The table below gives the lattice parameter a and formation energy of 7 crystals of the CsCl type, calculated with PBEsol in the unnamed plane-wave code. The column for mean atomic mass requires no calculation, since it follows from the formula.

| crystal | a (Å) | formation energy (eV/atom) | mean atomic mass (u) |
|---|---|---|---|
| CoGa | 2.840 | −0.33 | 64.33 |
| FeAl | 2.840 | −0.34 | 41.41 |
| ScPd | 3.266 | −0.90 | 75.69 |
| SrTe | 4.014 | −1.53 | 107.61 |
| LiCl | 3.231 | −1.62 | 21.20 |
| BaO | 3.276 | −2.34 | 76.66 |
| KF | 3.176 | −2.63 | 29.05 |

The lattice parameter a and the mean atomic mass tend to rise together: crystals with a larger lattice parameter a mostly show a higher mean atomic mass. For LiCl and CoGa the tendency is reversed. The lattice parameter a is 3.231 Å for LiCl and 2.840 Å for CoGa, while the mean atomic mass is 21.20 u and 64.33 u, so that the mean atomic mass of LiCl is lower despite its larger lattice parameter a. ScPd and LiCl have nearly the same lattice parameter a (3.266 Å and 3.231 Å) but clearly different values of mean atomic mass (75.69 u and 21.20 u).